This section records the formation energy, density, mean nearest-neighbour distance and elastic constant C44 calculated for 11 crystals of three elements. All values came from PET-OMAD-S calculations carried out in UPET 0.3.1.

```
crystal          structure  formation energy (eV/atom)  density (g/cm³)  mean nearest-neighbour distance (Å)  C44 (GPa)
CuAu5Sn6               R-3                       −0.18           11.162                                 2.73       26.9
Zr3Hf2N5              R-3m                       −1.97           10.013                                 2.25      189.1
Hf3AlB8             P6/mmm                       −0.77            9.489                                 2.01      169.6
HfV3N4               Pm-3m                       −1.30            8.637                                 2.10      126.6
ScTi6W               P-6m2                        0.11            6.298                                 2.85       32.4
ZnCd2Te3             I-4m2                       −0.38            5.805                                 2.73       23.2
TiNbN2                 R3m                       −1.24            5.643                                 1.98       45.5
ZnCd2Se3             I-4m2                       −0.59            5.588                                 2.54       26.0
In5As2P3               R3m                       −0.20            5.117                                 2.57       24.3
CsPbI3    cubic perovskite                       −1.12            4.920                                 3.38        2.7
Al2SbAs              P-4m2                       −0.25            4.017                                 2.53       42.2
```

On the whole, where the mean nearest-neighbour distance was larger, the elastic constant C44 was lower. This tendency did not hold for Zr3Hf2N5 and TiNbN2. Although Zr3Hf2N5 had the larger mean nearest-neighbour distance (2.25 Å against 1.98 Å), its elastic constant C44 of 189.1 GPa was higher than the 45.5 GPa of TiNbN2. The tendency was likewise broken by ScTi6W relative to In5As2P3. With 2.85 Å, the mean nearest-neighbour distance of ScTi6W was larger than the 2.57 Å of In5As2P3, whereas the elastic constant C44 of ScTi6W was higher, at 32.4 GPa compared with 24.3 GPa. The 3 crystals that contain hafnium had a mean elastic constant C44 of 161.8 GPa, compared with 27.9 GPa for the others. The highest elastic constant C44 in the table was that of Zr3Hf2N5 (189.1 GPa), and the lowest was that of CsPbI3 (2.7 GPa).